# Density and minimum optical phonon frequency for a set of crystals of space group Amm2

Listed below are 12 crystals of space group Amm2 with their density and minimum optical phonon frequency. These are calculated values, obtained with GFN1-xTB in tblite.

| crystal | density (g/cm³) | min. optical phonon at Γ (cm⁻¹) |
|---|---|---|
| Si3SnC4 | 4.46 | 139.9 |
| Al4SbAs2P | 3.80 | −47.2 |
| Ga4SbAs2P | 4.86 | 26.2 |
| Ge15C | 5.03 | −117.7 |
| ZrTi7N4 | 5.38 | −125.4 |
| AlB5P6 | 2.10 | −290.6 |
| B4AsP2N | 3.74 | 165.7 |
| SiGe | 3.62 | 58.9 |
| Ge4Sn3Pb | 6.09 | 22.9 |
| GaB5As2N4 | 3.67 | −234.7 |
| GeSnC14 | 5.20 | 180.6 |
| Ga3AlAs4 | 4.75 | 42.8 |

As far as this table shows, the minimum optical phonon frequency gives no clear indication of the density. The density is highest for Ge4Sn3Pb and lowest for AlB5P6, at 6.09 g/cm³ and 2.10 g/cm³. The mean density is 3.17 g/cm³ for the 3 crystals that contain boron, against 4.80 g/cm³ for the rest.

In the table of phonon frequencies, a negative value should be read as an imaginary frequency. It indicates that the structure is not stable in this form.